## Density of states near the Fermi level and mean nearest-neighbour distance of crystals of space group P4/mmm that contain carbon

The following table summarizes the density of states near the Fermi level and mean nearest-neighbour distance of 6 crystals of space group P4/mmm that contain carbon, as calculated with CP2K 2026.2 at the LDA level. No calculation is involved in the mean atomic mass, which is fixed by the formula of each compound.

| crystal | mean atomic mass (u) | DOS within 0.2 eV of the Fermi level (states/eV per atom) | mean nearest-neighbour distance (Å) |
|---|---|---|---|
| V2CN | 31.98 | 0.610 | 2.0323 |
| ZrAlC2 | 35.56 | 0.568 | 2.1831 |
| TiVCN | 31.21 | 0.512 | 2.0544 |
| Sc6GaBiC2 | 57.25 | 0.471 | 2.3860 |
| TiVC2 | 30.71 | 0.397 | 2.0797 |
| ZrTiC2 | 40.78 | 0.154 | 2.2262 |

The mean nearest-neighbour distance ranges from 2.0323 Å for V2CN to 2.3860 Å for Sc6GaBiC2. In most cases, the mean nearest-neighbour distance is larger where the mean atomic mass is higher. This tendency does not hold for V2CN and TiVC2. Although V2CN has the higher mean atomic mass of the two (31.98 u against 30.71 u), its mean nearest-neighbour distance, 2.0323 Å, is smaller than that of TiVC2, 2.0797 Å.